The following table gives calculated values of maximum gap near the Fermi level and maximum atomic spin moment for 8 fluorine interstitials in crystals that contain oxygen. The calculations were carried out in SIESTA at the PBE level. The structures used here were not relaxed in the present calculations but had previously been relaxed with PBEsol.

```
crystal    crystal structure                            defect  max. gap near the Fermi level (eV)  max. spin moment of an atom (μB)
CrGaO3                   R32  F interstitial, cell of 41 atoms                                0.95                             2.581
ZnWO4                   P2/c  F interstitial, cell of 25 atoms                                1.48                             0.630
ZnGeO3                   R-3  F interstitial, cell of 41 atoms                                2.17                             0.254
K3Ta2NbO9             P4/mmm  F interstitial, cell of 31 atoms                                1.23                             0.522
SiGeO4                  Cmmm  F interstitial, cell of 25 atoms                                1.37                             0.594
ScAl2InO6                 R3  F interstitial, cell of 41 atoms                                2.98                             0.183
MgO                 wurtzite  F interstitial, cell of 37 atoms                                3.47                             0.096
Ba2CaWO6                I4/m  F interstitial, cell of 31 atoms                                1.26                             0.489
```

The maximum gap near the Fermi level and the maximum atomic spin moment broadly move in opposite directions, so that crystals whose maximum gap near the Fermi level is larger usually have a smaller maximum atomic spin moment. One pair that departs from this trend is the F interstitial in ZnWO4 and the F interstitial in K3Ta2NbO9. Although the maximum gap near the Fermi level of the F interstitial in ZnWO4 is larger (1.48 eV compared with 1.23 eV), its maximum atomic spin moment of 0.630 μB is larger than the 0.522 μB found for the F interstitial in K3Ta2NbO9. The maximum gap near the Fermi level of the F interstitial in MgO, 3.47 eV, is the largest in the set, whereas that of the F interstitial in CrGaO3, 0.95 eV, is the smallest.